Calculated maximum atomic spin moment, Fermi velocity, degree of spin polarisation near the Fermi level and density of states near the Fermi level for crystals of three elements

The table lists maximum atomic spin moment, Fermi velocity, degree of spin polarisation near the Fermi level and density of states near the Fermi level for 11 crystals of three elements. All values were calculated with rSCAN in VASP.

<table>
<tr><th>crystal</th><th>structure</th><th>max. spin moment of an atom (μB)</th><th>mean Fermi velocity (×10⁵ m/s)</th><th>degree of spin polarisation (%)</th><th>DOS within 0.2 eV of the Fermi level (states/eV per atom)</th></tr>
<tr><td>MnCo2Pb</td><td>Heusler</td><td>3.6</td><td>4.290</td><td>14</td><td>0.57</td></tr>
<tr><td>LiCoO2</td><td>P4/mmm</td><td>2.5</td><td>3.945</td><td>26</td><td>0.39</td></tr>
<tr><td>VPtSi</td><td>half-Heusler</td><td>1.1</td><td>1.802</td><td>100</td><td>0.67</td></tr>
<tr><td>TiTaCo2</td><td>P4/mmm</td><td>1.5</td><td>2.828</td><td>78</td><td>0.81</td></tr>
<tr><td>VWSb2</td><td>P-6m2</td><td>1.2</td><td>3.800</td><td>36</td><td>0.39</td></tr>
<tr><td>CoAu2Sn</td><td>Heusler</td><td>2.1</td><td>5.116</td><td>51</td><td>0.51</td></tr>
<tr><td>CrMoC2</td><td>R-3m</td><td>2.4</td><td>3.788</td><td>23</td><td>0.43</td></tr>
<tr><td>MnPd2Sb</td><td>Heusler</td><td>4.2</td><td>6.668</td><td>10</td><td>0.34</td></tr>
<tr><td>MnInCo2</td><td>Heusler</td><td>3.5</td><td>2.924</td><td>57</td><td>1.00</td></tr>
<tr><td>CoNiW2</td><td>P4/mmm</td><td>1.6</td><td>3.385</td><td>19</td><td>0.85</td></tr>
<tr><td>TiAlCo2</td><td>P4/mmm</td><td>0.9</td><td>4.347</td><td>95</td><td>0.31</td></tr>
</table>

Where the maximum atomic spin moment is larger, the degree of spin polarisation near the Fermi level is usually lower. One exception involves MnInCo2 and CoNiW2. Of the two, MnInCo2 has the larger maximum atomic spin moment, 3.5 μB to 1.6 μB. Its degree of spin polarisation near the Fermi level, at 57 %, is higher than the 19 % of CoNiW2.